### Crystals of space group P4/mmm that contain silver compared by mean nearest-neighbour distance, c-axis Drude plasma energy and basal-plane product of resistivity and mean free path

What follows is a table of 17 crystals of space group P4/mmm that contain silver. For each, the mean nearest-neighbour distance, c-axis Drude plasma energy and basal-plane product of resistivity and mean free path come from calculations with r2SCAN, carried out in the unnamed code.

| crystal | mean nearest-neighbour distance (Å) | c-axis Drude plasma energy (eV) | basal-plane product of resistivity and mean free path (×10⁻¹⁶ Ω m²) |
|---|---|---|---|
| SrAgO2 | 2.25 | 0.69 | 14.49 |
| NiAgRu2 | 2.59 | 4.82 | 4.98 |
| Al3Co2Ag | 2.50 | 4.98 | 15.48 |
| TaNbAg2 | 2.79 | 5.17 | 5.59 |
| Al3NiAg2 | 2.63 | 5.45 | 13.77 |
| NiAgIr2 | 2.66 | 5.66 | 5.12 |
| Cu2AgIr | 2.60 | 6.19 | 7.73 |
| In4NiAg | 2.71 | 6.36 | 10.38 |
| In2Ag | 2.90 | 6.70 | 11.16 |
| AgAu2Sn | 2.85 | 6.92 | 12.27 |
| Al3Ni2Ag | 2.53 | 7.01 | 8.88 |
| Al5Ag | 2.82 | 7.36 | 6.04 |
| InAg2Ge | 2.97 | 7.37 | 8.76 |
| In4AgAu | 2.85 | 7.47 | 11.06 |
| InAg2Sn | 3.10 | 8.01 | 8.96 |
| GaInAg2 | 2.96 | 8.79 | 7.89 |
| In5Ag | 3.14 | 8.92 | 7.62 |

There is a general tendency in the table for a larger mean nearest-neighbour distance to go along with a higher c-axis Drude plasma energy. The tendency does not hold everywhere. Compared with Al3Ni2Ag, TaNbAg2 has a larger mean nearest-neighbour distance (2.79 Å against 2.53 Å) but a lower c-axis Drude plasma energy (5.17 eV against 7.01 eV).